### Crystals of space group F-43m that contain antimony: calculated mean nearest-neighbour distance and formation energy

We calculated the mean nearest-neighbour distance and formation energy of 12 crystals of space group F-43m that contain antimony with PBE, using VASP 6.6.1, and the results are collected in the following table. Whether each of these crystals can actually be prepared lies outside the scope of such calculations, and several of them are known only as hypothetical structures.

| crystal | mean nearest-neighbour distance (Å) | formation energy (eV/atom) |
|---|---|---|
| InAu4Sb | 2.9788 | -0.01 |
| Ga2SbP | 2.4819 | -0.21 |
| BaCaYSbO6 | 2.2153 | -2.60 |
| SrDyMgSbO6 | 2.1954 | -2.22 |
| SrLaZnSbO6 | 2.1626 | -2.23 |
| Li2CuSb | 2.7483 | -0.43 |
| SrDyPbSbO6 | 2.2149 | -2.19 |
| BaSrDySbO6 | 2.2273 | -2.62 |
| CsKAgSbCl6 | 2.8979 | -1.28 |
| SrCaDySbO6 | 2.2039 | -2.53 |
| GaAlSb2 | 2.6930 | -0.16 |
| Al2SbP | 2.4855 | -0.31 |

Crystals with a higher formation energy tend to have a larger mean nearest-neighbour distance as well. An exception is SrDyMgSbO6: its formation energy (-2.22 eV/atom) is higher than that of BaSrDySbO6 (-2.62 eV/atom), yet its mean nearest-neighbour distance (2.1954 Å) is smaller than that of BaSrDySbO6 (2.2273 Å).

Ga2SbP and CsKAgSbCl6 likewise do not follow the tendency. With -0.21 eV/atom, the formation energy of Ga2SbP is higher than the -1.28 eV/atom of CsKAgSbCl6, but its mean nearest-neighbour distance (2.4819 Å) is smaller than that of CsKAgSbCl6 (2.8979 Å). The mean nearest-neighbour distance ranges from 2.1626 Å for SrLaZnSbO6 to 2.9788 Å for InAu4Sb.